Point defects in crystals that contain iron: calculated defect formation energy and maximum shift of a host atom

The table below lists the defect formation energy and maximum shift of a host atom of 9 point defects in crystals that contain iron, all calculated with PET-OMat-S in UPET.

| crystal | crystal structure | defect | defect formation energy (eV) | max. shift of a host atom (Å) |
|---|---|---|---|---|
| Fe3Mo | P6_3/mmc | Mo vacancy, cell of 23 atoms | 3.05 | 0.07 |
| Al5Fe3 | P4/mmm | Al vacancy (site 3 of 3), cell of 31 atoms | 2.45 | 0.30 |
| Fe2CoNi5 | Pmmm | Ni vacancy (site 4 of 4), cell of 31 atoms | 1.92 | 0.05 |
| LiFeP | P4/nmm | Li vacancy, cell of 23 atoms | 1.45 | 0.04 |
| Fe3Ni | Cu3Au type | Fe vacancy, cell of 31 atoms | 1.56 | 0.11 |
| FeCu2Se2S | P3m1 | Cu vacancy (next to 3 S), cell of 35 atoms | 0.71 | 0.15 |
| Fe | fcc | Fe interstitial, cell of 28 atoms | 5.04 | 0.94 |
| NbFeSb | half-Heusler | Sb vacancy, cell of 23 atoms | 4.95 | 0.07 |
| FeNi | Fmmm | Ni vacancy (next to 6 Fe and 6 Ni), cell of 31 atoms | 1.76 | 0.08 |

Of all the crystals in the table, the Fe interstitial in Fe has the highest defect formation energy, 5.04 eV, and the Cu vacancy in FeCu2Se2S the lowest, 0.71 eV. Sorting the crystals by defect formation energy leaves the maximum shift of a host atom scattered, so within this table the two are not clearly related. Compare the Fe interstitial in Fe and the Sb vacancy in NbFeSb. Their defect formation energy is almost equal (5.04 eV and 4.95 eV), while the maximum shift of a host atom is 0.94 Å for the first and 0.07 Å for the second.